## Mean nearest-neighbour distance and density for a set of crystals that contain selenium

Here we consider 12 crystals that contain selenium and report their mean nearest-neighbour distance and density, which were calculated at the rev-vdW-DF2 level with CP2K 2026.2.

| crystal | mean nearest-neighbour distance (Å) | density (g/cm³) |
|---|---|---|
| WSe2 (R3m) | 2.5530 | 8.98 |
| TaW3SeS7 (P3m1) | 2.4442 | 7.64 |
| WSnSe4 (Pmn2_1) | 2.5631 | 6.75 |
| HfWSe2S2 (P3m1) | 2.5325 | 7.59 |
| TaSe2 (P6_3/mmc) | 2.6111 | 8.32 |
| ReMoSe4 (Cm) | 2.5313 | 7.94 |
| Pb2SeS (P4mm) | 2.9788 | 7.57 |
| HfSe2 (P4_2/nmc) | 2.6640 | 7.88 |
| WMoTe3Se (P3m1) | 2.6982 | 8.14 |
| Cd2Hg2SeS3 (P3m1) | 2.5929 | 6.09 |
| PdSe2 (Pbca) | 2.5259 | 7.14 |
| GeSnTeSe (Pmn2_1) | 2.7824 | 5.57 |

Knowing the mean nearest-neighbour distance of a crystal in this set says little about its density. Of all entries, Pb2SeS shows the largest mean nearest-neighbour distance and TaW3SeS7 the smallest.